Calculated volume per atom, formation energy and density of crystals of space group P3m1 that contain nitrogen

The following table contains calculated volume per atom, formation energy and density for 8 crystals of space group P3m1 that contain nitrogen. The calculations used PBEsol as implemented in Quantum ESPRESSO. The mean atomic mass is not a result of the calculations. It follows from the chemical formula.

```json
[
  {"crystal": "YAl3Ga2N6", "volume per atom (Å³)": 11.866, "mean atomic mass (u)": 33, "formation energy (eV/atom)": -1.10, "density (g/cm³)": 4.59},
  {"crystal": "ZrTi2W3N6", "volume per atom (Å³)": 10.093, "mean atomic mass (u)": 69, "formation energy (eV/atom)": -1.04, "density (g/cm³)": 11.28},
  {"crystal": "CrRu2WN4", "volume per atom (Å³)": 9.619, "mean atomic mass (u)": 62, "formation energy (eV/atom)": -0.07, "density (g/cm³)": 10.66},
  {"crystal": "GaInSb2N4", "volume per atom (Å³)": 16.543, "mean atomic mass (u)": 61, "formation energy (eV/atom)": 0.28, "density (g/cm³)": 6.07},
  {"crystal": "HfTi2CN2", "volume per atom (Å³)": 10.268, "mean atomic mass (u)": 52, "formation energy (eV/atom)": -1.61, "density (g/cm³)": 8.47},
  {"crystal": "Nb2VCN2", "volume per atom (Å³)": 10.136, "mean atomic mass (u)": 46, "formation energy (eV/atom)": -0.97, "density (g/cm³)": 7.56},
  {"crystal": "VCr2WN4", "volume per atom (Å³)": 8.608, "mean atomic mass (u)": 49, "formation energy (eV/atom)": -0.80, "density (g/cm³)": 9.52},
  {"crystal": "AlBAsN", "volume per atom (Å³)": 12.374, "mean atomic mass (u)": 32, "formation energy (eV/atom)": -0.60, "density (g/cm³)": 4.25}
]
```

- Crystals with a higher density generally have a higher mean atomic mass as well.
- Although VCr2WN4 has a higher density than GaInSb2N4 (9.52 g/cm³ and 6.07 g/cm³), its mean atomic mass of 49 u is lower than the 61 u of GaInSb2N4.
- Density is the ratio of mean atomic mass to volume per atom, so the larger volume per atom of GaInSb2N4 (16.543 Å³, against 8.608 Å³ for VCr2WN4) makes it the less dense crystal in spite of its heavier atoms.
- The density is highest for ZrTi2W3N6, at 11.28 g/cm³, and lowest for AlBAsN, at 4.25 g/cm³.